For each of 9 nitrogen vacancies in crystals that contain nitrogen, density of states near the Fermi level, maximum shift of a host atom and outward shift of the neighbours are given. These were obtained with r2SCAN, run in the unnamed code.

\begin{tabular}{lrrrrr}
\hline
crystal & crystal structure & defect & DOS within 0.4 eV of the Fermi level (states/eV per atom) & max. shift of a host atom (Å) & mean outward shift of neighbours (Å) \\
\hline
HfMoN2 & P-6m2 & N vacancy, cell of 35 atoms & 0.417 & 0.14 & -0.011 \\
Hf4N3 & I4/mmm & N vacancy (site 1 of 2), cell of 34 atoms & 0.424 & 0.08 & 0.040 \\
Ti2N & P4\_2/mnm & N vacancy, cell of 23 atoms & 0.558 & 0.07 & 0.030 \\
MoN & P6\_3mc & N vacancy (site 2 of 2), cell of 31 atoms & 0.387 & 0.07 & 0.010 \\
HfTi4N5 & R-3m & N vacancy (site 1 of 3), cell of 39 atoms & 0.398 & 0.06 & 0.033 \\
Nb4WCN4 & P3m1 & N vacancy (site 3 of 4), cell of 39 atoms & 0.306 & 0.06 & 0.003 \\
ZrHf3Nb4N8 & P-6m2 & N vacancy (next to 3 Hf and 3 Nb), cell of 31 atoms & 0.369 & 0.05 & 0.004 \\
MgHf3N4 & Pm-3m & N vacancy (next to 6 Hf), cell of 31 atoms & 0.180 & 0.04 & 0.042 \\
TaNb4N5 & P-6m2 & N vacancy (site 2 of 3), cell of 39 atoms & 0.202 & 0.02 & 0.015 \\
\hline
\end{tabular}

A tendency is seen: as the maximum shift of a host atom rises, the density of states near the Fermi level mostly rises with it. Compare the N vacancy in HfMoN2 (maximum shift of a host atom 0.14 Å, density of states near the Fermi level 0.417 states/eV per atom) with the N vacancy in Ti2N (maximum shift of a host atom 0.07 Å, density of states near the Fermi level 0.558 states/eV per atom). The N vacancy in HfMoN2 has the larger maximum shift of a host atom, yet the lower density of states near the Fermi level.